The table lists 6 crystals that contain gold. For each, the formation energy, volume per atom, maximum atomic spin moment and density come from PBE calculations run in the unnamed code.

```
crystal    structure  formation energy (eV/atom)  volume per atom (Å³)  max. spin moment of an atom (μB)  density (g/cm³)
Mn6GaAuC2     P4/mmm                     -0.1051                11.901                              2.65             8.66
FeCuAuPt        Pmm2                     -0.0766                14.547                              3.09            14.60
Mn6InAuC2     P4/mmm                     -0.0294                12.358                              2.51             8.94
MnAuSb         I-4m2                      0.0371                22.280                              4.15             9.28
Ni2AgAu         C2/m                      0.2136                14.534                              0.46            12.06
Co2Au3          R-3m                      0.2628                15.507                              1.89            15.18
```

Co2Au3 has the highest formation energy in the table (0.2628 eV/atom). The lowest formation energy belongs to Mn6GaAuC2 (-0.1051 eV/atom). In most cases, the crystal with the higher formation energy also has the higher density. MnAuSb and FeCuAuPt go against this. The formation energy of MnAuSb is higher (0.0371 eV/atom against -0.0766 eV/atom), but its density is lower (9.28 g/cm³ against 14.60 g/cm³). Averaged over the 3 crystals that contain manganese, the formation energy is -0.0325 eV/atom, against 0.1333 eV/atom for the rest.